Results for films that contain niobium: work function, density of states near the Fermi level and surface energy

For 11 films that contain niobium we compute the work function, density of states near the Fermi level and surface energy with LDA in GPAW. The table gives the values.

| crystal | crystal structure | film | work function (eV) | DOS within 0.2 eV of the Fermi level (states/eV per atom) | surface energy (J/m²) |
|---|---|---|---|---|---|
| TaNbW2O8(010) | Cmmm | 3.5 Å | 5.196 | 0.526 | 1.687 |
| TiNbGa2(110) | Pmmm | 4.5 Å | 5.104 | 0.982 | 1.854 |
| Ta2NbAl9(100) | C2/m | 13.6 Å | 4.523 | 0.420 | 1.914 |
| NbSi2(001) | I4/mmm | 8.2 Å | 4.320 | 0.372 | 2.005 |
| NbMoAs2(100) | Imm2 | 10.0 Å | 4.613 | 0.801 | 2.325 |
| Ta3Nb2(001) | C2/m | 15.4 Å | 3.998 | 1.139 | 2.704 |
| TaNbAsP(100) | Imm2 | 5.0 Å | 4.841 | 0.813 | 2.872 |
| Nb2GaC(10-10) | P6_3/mmc | 5.4 Å | 4.575 | 0.530 | 2.903 |
| NbAlN2(11-20) | P-3m1 | 4.3 Å | 4.084 | 0.435 | 2.922 |
| Nb2N(11-20) | P-31m | 10.5 Å | 3.747 | 0.629 | 3.448 |
| NbW(100) | Cmmm | 6.4 Å | 4.161 | 1.810 | 3.883 |

In most cases a higher surface energy comes with a smaller work function. A comparison of TaNbAsP(100) and Ta2NbAl9(100) runs against this tendency. TaNbAsP(100) has the higher surface energy of the two (2.872 J/m² against 1.914 J/m²), while its work function (4.841 eV) is larger than that of Ta2NbAl9(100) (4.523 eV). The work function is largest for TaNbW2O8(010), at 5.196 eV, and smallest for Nb2N(11-20), at 3.747 eV.